The values in the table were obtained from PBEsol calculations in VASP and cover the mean nearest-neighbour distance, electron affinity and band gap of 8 films with (100) faces.

```json
[
  {"crystal": "In3As2N(100)", "crystal structure": "I-4m2", "film": "4.1 Å", "mean nearest-neighbour distance (Å)": 2.3421, "electron affinity (eV)": 4.436, "band gap (eV)": 0.215},
  {"crystal": "AlIn2As3(100)", "crystal structure": "I-4m2", "film": "10.5 Å", "mean nearest-neighbour distance (Å)": 2.5400, "electron affinity (eV)": 4.283, "band gap (eV)": 0.689},
  {"crystal": "KMgBi(100)", "crystal structure": "P4/nmm", "film": "4.9 Å", "mean nearest-neighbour distance (Å)": 3.0491, "electron affinity (eV)": 2.358, "band gap (eV)": 0.707},
  {"crystal": "GeSnO4(100)", "crystal structure": "Cmmm", "film": "12.9 Å", "mean nearest-neighbour distance (Å)": 1.9097, "electron affinity (eV)": 7.202, "band gap (eV)": 0.796},
  {"crystal": "Mg2SiGeO6(100)", "crystal structure": "–", "film": "10 Å, Ge at the surface", "mean nearest-neighbour distance (Å)": 1.8080, "electron affinity (eV)": 4.012, "band gap (eV)": 2.665},
  {"crystal": "NbPO5(100)", "crystal structure": "P4/nmm", "film": "6.5 Å", "mean nearest-neighbour distance (Å)": 1.6148, "electron affinity (eV)": 5.367, "band gap (eV)": 2.698},
  {"crystal": "BaSrHf2O6(100)", "crystal structure": "I-42m", "film": "8.7 Å", "mean nearest-neighbour distance (Å)": 2.1177, "electron affinity (eV)": 2.305, "band gap (eV)": 3.558},
  {"crystal": "AlPO4(100)", "crystal structure": "I-4", "film": "7.6 Å", "mean nearest-neighbour distance (Å)": 1.5823, "electron affinity (eV)": 4.710, "band gap (eV)": 3.718}
]
```

- In this set, the band gap was largest for AlPO4(100), with 3.718 eV, and smallest for In3As2N(100), with 0.215 eV.
- The band gap and the mean nearest-neighbour distance mostly ran in opposite directions: crystals with a larger band gap generally showed a smaller mean nearest-neighbour distance.
- KMgBi(100) did not follow this tendency. Its band gap was larger than that of In3As2N(100) (0.707 eV against 0.215 eV), yet its mean nearest-neighbour distance was larger, at 3.0491 Å against 2.3421 Å.
- Likewise, Mg2SiGeO6(100) had a mean nearest-neighbour distance of 1.8080 Å while BaSrHf2O6(100) had one of 2.1177 Å, which was larger, even though BaSrHf2O6(100) had the larger band gap (3.558 eV against 2.665 eV).